# Table of volume per atom and formation energy for crystals that contain calcium

Below are volume per atom and formation energy of 12 crystals that contain calcium. We calculated them with SIESTA at the BLYP level. The column for mean atomic mass comes from the formula alone.

| crystal | mean atomic mass (u) | volume per atom (Å³) | formation energy (eV/atom) |
|---|---|---|---|
| CaZrBi2 (R-3m) | 137 | 32.1 | -0.6174 |
| SrCa3Hg2Sn2 (P-4m2) | 106 | 31.0 | -0.7029 |
| Ca3MgO (Pm-3m) | 32 | 25.1 | -1.2899 |
| CaMgCdS3 (P-62m) | 45 | 24.5 | -1.4030 |
| Ca2LaNbO6 (P4/mmm) | 41 | 16.7 | -2.7674 |
| Ca2TaBiO6 (P4/mmm) | 57 | 15.8 | -2.3834 |
| CaV2O6 (C2/m) | 26 | 15.7 | -2.8849 |
| Ca2NbSbO6 (P4/mmm) | 39 | 14.9 | -2.3572 |
| CaHf2PbO6 (Pmm2) | 70 | 14.8 | -3.1271 |
| Ca2HfSnO6 (Amm2) | 47 | 14.6 | -2.7933 |
| CaZrO3 (I4/mcm) | 36 | 13.9 | -3.5066 |
| SrCaCo2O4 (P4/mmm) | 39 | 13.1 | -2.0624 |

CaZrBi2 has the highest formation energy here (-0.6174 eV/atom). CaZrO3 has the lowest (-3.5066 eV/atom). The formation energy tends to follow the volume per atom. Higher values of one mostly come with higher values of the other. CaV2O6 and SrCaCo2O4 go against this tendency. CaV2O6 has the larger volume per atom (15.7 Å³ against 13.1 Å³), but its formation energy is lower (-2.8849 eV/atom against -2.0624 eV/atom). The 9 crystals that contain oxygen have a mean formation energy of -2.5747 eV/atom. The others average -0.9078 eV/atom.

Expect BLYP volumes to be slightly larger than measured values. That makes the densities slightly too low.